**Table of mean nearest-neighbour distance and density of states near the Fermi level for crystals that contain zinc**

For 13 crystals that contain zinc I have put together the mean nearest-neighbour distance and density of states near the Fermi level below. None of these numbers are measured. They come from rev-vdW-DF2 calculations run in VASP 6.6.1. The mean atomic mass is not a result of the calculations. It follows directly from the formula.

| crystal | structure | mean nearest-neighbour distance (Å) | mean atomic mass (u) | DOS within 0.2 eV of the Fermi level (states/eV per atom) |
|---|---|---|---|---|
| Zn4Se3S | Pmm2 | 2.51 | 66.31 | 0.163 |
| Zn3SnTe2Se2 | Pm | 2.69 | 91.00 | 0.275 |
| ZnPbBiCl | P-6m2 | 2.88 | 129.25 | 0.272 |
| TiZnNi2 | Heusler | 2.53 | 57.66 | 0.784 |
| Zn4SeS3 | Imm2 | 2.45 | 54.58 | 0.090 |
| ZnPbBiBr | P-6m2 | 2.91 | 140.37 | 0.288 |
| ZnHgSn2O4 | P4mm | 2.16 | 70.92 | 0.077 |
| ZrZn2 | cubic Laves | 2.75 | 73.99 | 1.270 |
| LaZn | CsCl type | 3.23 | 102.14 | 1.049 |
| ZnTe2C | R3m | 2.25 | 83.15 | 0.407 |
| YZn2 | cubic Laves | 2.87 | 73.22 | 0.726 |
| ZnCuSn2O4 | P4mm | 2.05 | 53.79 | 0.287 |
| Zn2CrSe4 | P-42m | 2.38 | 71.23 | 0.345 |

LaZn has the largest mean nearest-neighbour distance in the table, at 3.23 Å. The smallest mean nearest-neighbour distance belongs to ZnCuSn2O4, at 2.05 Å. As a rough guide, the crystals whose mean atomic mass is higher are mostly also the ones whose mean nearest-neighbour distance is larger. Compare ZnTe2C with TiZnNi2: the mean atomic mass is 83.15 u for ZnTe2C and 57.66 u for TiZnNi2, so ZnTe2C has the higher mean atomic mass. Even so, its mean nearest-neighbour distance of 2.25 Å is smaller than the 2.53 Å of TiZnNi2.